### Table of band gap and maximum atomic spin moment for crystals that contain chromium

The table lists the band gap and maximum atomic spin moment of 6 crystals that contain chromium, calculated with HSEsol in VASP. Before these calculations, the crystal structures were relaxed with rev-vdW-DF2. The mean atomic mass was derived from the formula rather than computed.

| crystal | band gap (eV) | mean atomic mass (u) | max. spin moment of an atom (μB) |
|---|---|---|---|
| TiCrS4 (P2/m) | 0.00 | 38 | 2.837 |
| Cr4Te3Cl4O (Pmm2) | 0.00 | 62 | 3.600 |
| Cr2PtTe4Se2 (P3m1) | 0.00 | 107 | 3.309 |
| CrS2 (CdI2 type) | 0.00 | 39 | 2.832 |
| Cr4Se3Cl4O (Pmm2) | 0.00 | 50 | 3.196 |
| CrSBr (Pmmn) | 1.69 | 55 | 3.100 |

The smallest maximum atomic spin moment in the table belonged to CrS2 (2.832 μB), the largest to Cr4Te3Cl4O (3.600 μB). As a tendency, crystals with a larger maximum atomic spin moment also showed a higher mean atomic mass.

One exception was TiCrS4: its maximum atomic spin moment was larger than that of CrS2 (2.837 μB against 2.832 μB), yet its mean atomic mass was lower (38 u against 39 u). For the crystals that contain sulfur, 3 in all, the mean maximum atomic spin moment came to 2.923 μB. The others averaged 3.368 μB.